Using VASP at the PBE level, we obtain the degree of spin polarisation near the Fermi level and density of 7 crystals of space group P-6m2 that contain nitrogen, listed in the table.

| crystal | degree of spin polarisation (%) | density (g/cm³) |
|---|---|---|
| Ti2TaN3 | 1 | 8.59 |
| MoTeBr2N2 | 3 | 6.07 |
| TiV2CN2 | 12 | 5.67 |
| TiNb4C2N3 | 12 | 7.31 |
| Nb3CrC2N2 | 14 | 7.56 |
| TaMnN2 | 25 | 10.96 |
| MoSnBr2N2 | 30 | 5.05 |

Among the crystals, TaMnN2 reaches the highest density with 10.96 g/cm³, while MoSnBr2N2 shows the lowest density with 5.05 g/cm³. Comparing the density with the degree of spin polarisation near the Fermi level, we see no consistent pattern.